### Computed minimum direct gap, density and volume per atom for crystals of space group I-4m2

Listed below are 10 crystals of space group I-4m2 together with their minimum direct gap, density and volume per atom, as calculated with AM05 using VASP.

| crystal | minimum direct gap (eV) | density (g/cm³) | volume per atom (Å³) |
|---|---|---|---|
| TiSnO4 | 2.655 | 5.007 | 12.75 |
| TiGeO4 | 2.590 | 4.554 | 11.21 |
| ZrTiO4 | 2.471 | 4.385 | 12.82 |
| TiSiO4 | 2.346 | 3.838 | 10.09 |
| AlGa4N5 | 2.196 | 5.589 | 11.17 |
| Zn5Se2S3 | 1.696 | 4.680 | 20.62 |
| AlB2PN2 | 1.094 | 3.206 | 9.29 |
| GaB2PN2 | 0.829 | 4.369 | 9.52 |
| AlGa2Sb3 | 0.368 | 5.070 | 29.03 |
| AlGa4Sb5 | 0.209 | 5.251 | 28.92 |

Of all entries, TiSnO4 shows the largest minimum direct gap and AlGa4Sb5 the smallest, with values of 2.655 eV and 0.209 eV. Within this set, the volume per atom does not follow the minimum direct gap in any clear way. In the series TiSiO4 2.346 eV, TiGeO4 2.590 eV, TiSnO4 2.655 eV, one element is replaced by the next heavier member of its group, and the minimum direct gap rises at each step. A mean minimum direct gap of 2.515 eV is found for the 4 crystals that contain oxygen, compared with 1.065 eV for the rest.